### Table of band gap, refractive index and static permittivity for crystals that contain lithium

The table contains 6 crystals that contain lithium. For each crystal it shows the band gap, refractive index and static permittivity, calculated with PBEsol in VASP.

| crystal | band gap (eV) | long-wavelength refractive index | static relative permittivity |
|---|---|---|---|
| LiF (wurtzite) | 7.6 | 1.38 | 4.36 |
| LiBO2 (P2_1/c) | 5.5 | 1.63 | 5.35 |
| LiN3 (R-3m) | 3.6 | 1.68 | 8.81 |
| Li3AgBr4 (Pm-3m) | 1.0 | 2.07 | 16.80 |
| LiInS2 (R-3m) | 1.6 | 2.62 | 22.52 |
| LiGaC (P6_3/mmc) | 1.0 | 3.36 | 129.35 |

Crystals with a higher static permittivity mostly have a smaller band gap. This is a tendency, not a strict rule. The tendency does not hold for LiInS2 and Li3AgBr4. For LiInS2, the static permittivity is 22.52 and the band gap is 1.6 eV. For Li3AgBr4, they are 16.80 and 1.0 eV. So LiInS2 has the higher static permittivity but the larger band gap.